Crystals of space group C2/c and their band gap on the k-point mesh and maximum atomic spin moment

For 6 crystals of space group C2/c, we calculated the band gap on the k-point mesh and maximum atomic spin moment with r2SCAN as implemented in VASP. Before these calculations, the structures were relaxed with PBE+U, which is a different method. Gaps under 0.1 eV are given as zero. The column for mean atomic mass is derived from the formula, not from the calculations.

```
crystal	gap on the k-point mesh (eV)	mean atomic mass (u)	max. spin moment of an atom (μB)
Ta2Zn2NiO8	2.7	52	1.70
NaCrSi2O6	2.6	23	2.87
LiMn3F7	1.9	28	4.61
NaNiCu2F7	1.0	31	1.73
Ba3MnNiO6	0.7	57	3.68
VAu2O3	0.0	82	0.41
```

Of all crystals listed, Ta2Zn2NiO8 has the largest band gap on the k-point mesh (2.7 eV), while VAu2O3 has the smallest band gap on the k-point mesh (0.0 eV). A higher mean atomic mass generally goes with a smaller band gap on the k-point mesh, although not in every case. The tendency does not hold for Ta2Zn2NiO8 and LiMn3F7. Although Ta2Zn2NiO8 has a higher mean atomic mass, 52 u compared with 28 u, its band gap on the k-point mesh of 2.7 eV is larger than the 1.9 eV of LiMn3F7.